### Crystals that contain aluminium: density, mean nearest-neighbour distance and formation energy

In this example, 8 crystals that contain aluminium are compared. Their density, mean nearest-neighbour distance and formation energy were calculated with PBEsol, using VASP. No calculation is needed for the mean atomic mass, since it follows from the formula of each crystal.

| crystal | density (g/cm³) | mean nearest-neighbour distance (Å) | formation energy (eV/atom) | mean atomic mass (u) |
|---|---|---|---|---|
| AlGa3H12 (R-3m) | 2.143 | 1.735 | 0.15 | 15.5 |
| Al3BiAs2 (Imm2) | 4.760 | 2.504 | -0.22 | 73.3 |
| GaAlP2 (Pmm2) | 3.247 | 2.361 | -0.49 | 39.7 |
| AlIn4As3P2 (R3m) | 4.943 | 2.532 | -0.24 | 77.3 |
| Al2SnPbO6 (Fm-3m) | 7.577 | 2.023 | -1.93 | 47.6 |
| Sc2AlGa3PN5 (P3) | 4.460 | 1.993 | -1.04 | 35.6 |
| AlGaBiSb (P3m1) | 5.856 | 2.690 | 0.01 | 106.9 |
| AlGaCu6 (Pmm2) | 8.258 | 2.559 | -0.16 | 59.7 |

It can be seen that density and mean nearest-neighbour distance mostly rise together: the crystals with a higher density usually have a larger mean nearest-neighbour distance. An exception to this tendency is formed by Al2SnPbO6 and Al3BiAs2. The density of Al2SnPbO6 is higher (7.577 g/cm³ against 4.760 g/cm³), yet its mean nearest-neighbour distance (2.023 Å) is smaller than that of Al3BiAs2 (2.504 Å). For AlGaCu6, the density is highest in the table, at 8.258 g/cm³. For AlGa3H12, it is lowest, at 2.143 g/cm³.